Density of states near the Fermi level and density for a set of crystals that contain oxygen

Calculations with PBE, carried out in GPAW, provide the density of states near the Fermi level and density of the 9 crystals that contain oxygen listed in the table below.

```
crystal	structure	DOS within 0.2 eV of the Fermi level (states/eV per atom)	density (g/cm³)
ZrNbPb2O6	Fm-3m	0.4	8.201
VWO4	Cmmm	0.4	7.598
VGeO4	Cmmm	0.5	5.197
CdCuO2	R3m	0.8	6.105
Ca2TiNbO6	P4/mmm	0.2	4.248
CdCu2O3	P3m1	0.9	5.990
Ba2TaSnO6	P4/mmm	0.1	7.427
CuSnO2	I4mm	0.6	5.535
TiHClO	Pmm2	0.3	3.204
```

The density ranges from 3.204 g/cm³ for TiHClO to 8.201 g/cm³ for ZrNbPb2O6. Within this table, the density of states near the Fermi level and the density show no clear relation to each other.